# Films that contain selenium: calculated ionisation energy and band gap

Calculations with PBE in GPAW supply the ionisation energy and band gap of 12 films that contain selenium, and the table collects the results. Before these calculations, the crystal structures had been relaxed with a different method, namely PBEsol.

```
crystal           crystal structure    film  ionisation energy (eV)  band gap (eV)
GaAgSe2(110)                  I-42d   4.2 Å                    5.98          2.252
GeSe2(110)                    I-42d   8.2 Å                    5.65          1.438
ZnSe(110)               zinc blende  10.0 Å                    5.64          1.907
Hg2SeS(010)                      Cm   4.3 Å                    5.42          1.630
GaCuSeS(010)                     Cc  11.5 Å                    5.20          1.168
Hg2TeSe(11-20)                  R3m   4.5 Å                    5.12          1.235
AlCuSe2(110)                  I-42d   7.9 Å                    5.07          1.367
InTlSe2(101)                 I4/mcm   7.8 Å                    4.90          1.331
OsSbSe(100)                  P2_1/c  11.7 Å                    4.68          0.161
SnSe(110)                 rock salt   8.4 Å                    4.48          0.653
Bi2SeO2(101)                 I4/mmm   7.4 Å                    4.48          1.712
SnPb3Te2Se2(100)               C2/m  14.4 Å                    3.92          0.324
```

Of all the crystals in the table, GaAgSe2(110) has the largest band gap, at 2.252 eV, whereas OsSbSe(100) has the smallest band gap, at 0.161 eV. A general trend links the two properties, in that a larger band gap usually comes with a higher ionisation energy. A counterexample is provided by Bi2SeO2(101), whose band gap of 1.712 eV is larger than the 1.168 eV of GaCuSeS(010), while its ionisation energy (4.48 eV) is nevertheless lower than the 5.20 eV of GaCuSeS(010).